Comparison of minimum direct gaps across crystals that contain barium

This table collects the minimum direct gaps of 13 crystals that contain barium. The values come from WC calculations carried out in Quantum ESPRESSO 7.5. The geometries come from an earlier relaxation with PBEsol. Mean atomic masses are taken from the formulas, not from the calculations.

```
crystal	structure	minimum direct gap (eV)	mean atomic mass (u)
Ba2PbSb2	Cmc2_1	0.507	145.1
Ba2PbO4	I4/mmm	1.775	78.0
Ba2SrHf3O9	Cmmm	3.887	69.4
BaZrS3	P3m1	1.464	64.9
Ba2HfTiO6	Fm-3m	2.483	59.7
Ba2TiSnO6	Amm2	2.554	53.7
BaCaSn2O6	Imm2	1.740	51.1
Ba2ZrTiO6	Fm-3m	2.377	51.0
Ba2ScNbO6	Pmm2	1.244	50.9
BaMgHfTiO6	Pmmm	2.325	48.4
BaTiO3	cubic perovskite	1.898	46.6
BaSrTi2O6	Fm-3m	1.817	41.7
Ba2ZnH6	I4/mmm	2.387	38.5
```

Within this set, the minimum direct gap does not follow the mean atomic mass in any recognizable way. Dividing the table by whether the crystals contain hafnium gives 3 crystals with a mean minimum direct gap of 2.898 eV and a remainder with a mean of 1.776 eV.